Calculated elastic constant C11 and formation energy of crystals of two elements

SevenNet 0.13.0 was used with SevenNet-0 to calculate the elastic constant C11 and formation energy of 12 crystals of two elements. The table gives the results.

| crystal | structure | C11 (GPa) | formation energy (eV/atom) |
|---|---|---|---|
| Hf8C5 | R-3m | 301 | −0.84 |
| Hf3Au4 | R-3 | 180 | −0.53 |
| Ta2Mo3 | I4/mmm | 295 | −0.25 |
| CuPd | CsCl type | 157 | −0.13 |
| SiGe | P3m1 | 111 | −0.01 |
| Al5Ag2 | R-3m | 109 | 0.00 |
| NiPd3 | Cu3Au type | 226 | 0.02 |
| Co3Pd | P-6m2 | 261 | 0.06 |
| In3Cu5 | P-6m2 | 129 | 0.07 |
| SiSn3 | P-4m2 | 66 | 0.12 |
| In2Co | I4/mmm | 115 | 0.12 |
| Si5Sn3 | R3m | 86 | 0.15 |

In formation energy, Si5Sn3 leads the table with 0.15 eV/atom. Hf8C5 comes last with −0.84 eV/atom. In most pairs of crystals, the one with the higher elastic constant C11 has the lower formation energy. Co3Pd and CuPd break the tendency. With 261 GPa, the elastic constant C11 of Co3Pd is higher than the 157 GPa of CuPd. Its formation energy, 0.06 eV/atom, is higher than the −0.13 eV/atom of CuPd. Another counterexample is In3Cu5 compared with Al5Ag2. In3Cu5 has the higher elastic constant C11 (129 GPa vs. 109 GPa). Its formation energy is higher (0.07 eV/atom vs. 0.00 eV/atom).